A worked example: substitution energy and change in volume per atom in point defects in crystals that contain aluminium

We calculated the substitution energy and change in volume per atom of 13 point defects in crystals that contain aluminium with r2SCAN, running the calculations in VASP. The table gathers the results.

| crystal | crystal structure | defect | substitution energy (eV) | change in volume (%) |
|---|---|---|---|---|
| AlGaAg2Se4 | I-4 | Sn-doped, cell of 32 atoms | 2.379 | 2.61 |
| AlCuRu | half-Heusler | Sn-doped, cell of 24 atoms | 0.623 | 1.81 |
| AlGa2InP4 | P-42m | Ge-doped, cell of 32 atoms | 1.944 | 1.01 |
| Al2Ru | I4/mmm | Cd-doped, cell of 48 atoms | 2.271 | 1.00 |
| Al3Ga3PN5 | P3m1 | Mg-doped, cell of 36 atoms | 0.646 | 0.71 |
| AlIn2N3 | P3m1 | C-doped, cell of 36 atoms | 3.208 | 0.31 |
| AlGa2AsP2 | P3m1 | Ge-doped, cell of 24 atoms | 2.172 | 0.26 |
| Al3Pt2 | P-3m1 | Ga-doped, cell of 45 atoms | 0.765 | 0.11 |
| TiAlRu2 | Heusler | Zn-doped, cell of 32 atoms | 1.872 | 0.00 |
| VAl3 | I4/mmm | Si-doped, cell of 36 atoms | 0.373 | -0.56 |
| NbAlRu2 | Heusler | Ti-doped, cell of 32 atoms | -0.605 | -0.60 |
| TiTaAl6 | Cmmm | Mo-doped, cell of 32 atoms | -0.029 | -0.82 |
| ZrAlWC | P-6m2 | Ta-doped, cell of 32 atoms | 0.261 | -1.13 |

As a rough rule, crystals with a higher substitution energy also tend to have a larger change in volume per atom. The trend breaks for Ge-doped AlGa2AsP2 and Sn-doped AlCuRu: Ge-doped AlGa2AsP2 has a higher substitution energy (2.172 eV, against 0.623 eV for Sn-doped AlCuRu), but the change in volume per atom of Ge-doped AlGa2AsP2 is smaller, at 0.26 % against 1.81 %. For substitution energy, the table runs from -0.605 eV for Ti-doped NbAlRu2 up to 3.208 eV for C-doped AlIn2N3. These are neutral defects. Their energies are for exchanging atoms with the pure elements.